Listed here are 9 point defects in crystals that contain aluminium with their maximum gap near the Fermi level, distance to the site's neighbours and change in volume per atom. The values come from calculations with PBE, run in VASP.

```
crystal	crystal structure	defect	max. gap near the Fermi level (eV)	mean distance to neighbours (Å)	change in volume (%)
Al2Os	I4/mmm	Hg-doped, −1.6% biaxial strain in the (001) plane, cell of 48 atoms	0.2	2.859	0.941
AlSb	zinc blende	6.25% Te	1.1	2.791	0.790
Al5As4P	Imm2	Sn-doped, cell of 30 atoms	0.8	2.627	1.926
AlGa3InAs5	Imm2	10% Si	0.2	2.434	-0.438
AlBN2	Cm	12.5% Cd	2.4	2.195	4.068
Al2InN3	P3m1	25% Sn	1.1	2.101	0.403
Al3InN4	P-43m	Fe-doped, cell of 32 atoms	1.2	1.979	-1.961
AlCuO2	R-3m	Ge-doped, cell of 28 atoms	1.2	1.958	2.501
GaAlN2	Cm	Ge-doped, cell of 36 atoms	2.6	1.950	1.127
```

- A mean maximum gap near the Fermi level of 1.8 eV holds for the 4 crystals that contain nitrogen. For the remaining crystals it is 0.7 eV.
- In most cases, a crystal whose maximum gap near the Fermi level is larger has a smaller distance to the site's neighbours.
- Compared with AlGa3InAs5 with 10% Si, AlSb with 6.25% Te has a larger maximum gap near the Fermi level, 1.1 eV against 0.2 eV. Even so, its distance to the site's neighbours of 2.791 Å is larger than that of AlGa3InAs5 with 10% Si, 2.434 Å.